# Calculated maximum zone-centre phonon frequency without LO shift, volume per atom and lattice parameter c of crystals with the hcp structure

Using SIESTA 5.4.2 at the WC level, we obtain the maximum zone-centre phonon frequency without LO shift, volume per atom and lattice parameter c for 9 crystals with the hcp structure. The table below summarizes them.

```
crystal	max. phonon at Γ, no LO shift (cm⁻¹)	volume per atom (Å³)	c (Å)
Li	331	20.3	5.014
Lu	130	27.3	5.328
Sc	232	23.6	5.091
Co	243	10.4	3.983
Ti	193	16.8	4.590
Ru	272	13.5	4.265
Ni	310	10.5	4.025
Rh	245	13.7	4.347
Zr	162	22.6	5.132
```

As a rule, though not without exception, the crystals with the larger volume per atom also show the larger lattice parameter c. One exception concerns Sc and Zr: Sc has the larger volume per atom, 23.6 Å³ compared with 22.6 Å³, but its lattice parameter c, 5.091 Å, is smaller than the 5.132 Å of Zr.